Calculated minimum direct gap and volume per atom for crystals that contain tantalum

The following 16 crystals that contain tantalum were calculated with r2SCAN in the unnamed plane-wave code, and the table reports their minimum direct gap and volume per atom. The mean atomic mass given in the table is derived from the composition alone.

```
crystal                    mean atomic mass (u)  minimum direct gap (eV)  volume per atom (Å³)
Ba2TaGaO6 (P4/mmm)                           62                      2.1                  13.3
LaTaO4 (I-4m2)                               64                      3.5                  16.2
TaNbS5 (P1)                                  62                      0.7                  23.2
LiTaO3 (cubic perovskite)                    47                      3.7                  12.1
Ba2TaInO6 (P4/mmm)                           67                      2.4                  14.4
LaTaO4 (Pbca)                                64                      3.2                  13.9
LuMg2TaO6 (P4/mmm)                           50                      0.5                  13.4
ScTaO4 (P-4m2)                               48                      3.4                  10.5
Ta2S5 (C2/c)                                 75                      0.8                  21.9
Ba2TaBiO6 (C2/m)                             76                      2.9                  15.8
Li2TaAsO6 (R3)                               37                      3.9                   9.5
LaTaSi2O8 (I-4m2)                            42                      3.6                  11.8
Ta2Se5 (C2/c)                               108                      0.3                  24.8
TaNb2VO10 (Amm2)                             41                      2.4                  16.3
YTa3O9 (Pnma)                                60                      3.3                  11.6
TaAlO4 (P-4m2)                               45                      3.5                   9.8
```

- The minimum direct gaps and volumes per atom broadly run against each other: where the minimum direct gap is larger, the volume per atom is mostly smaller.
- LaTaO4 (I-4m2) and Ba2TaGaO6 run counter to this tendency. LaTaO4 (I-4m2) has the larger minimum direct gap of the two, 3.5 eV against 2.1 eV, but a larger volume per atom, 16.2 Å³ against 13.3 Å³.
- A mean volume per atom of 13.0 Å³ is found for the 13 crystals that contain oxygen, against 23.3 Å³ for all other entries.
- The largest volume per atom in the table belongs to Ta2Se5 (24.8 Å³), and the smallest to Li2TaAsO6 (9.5 Å³).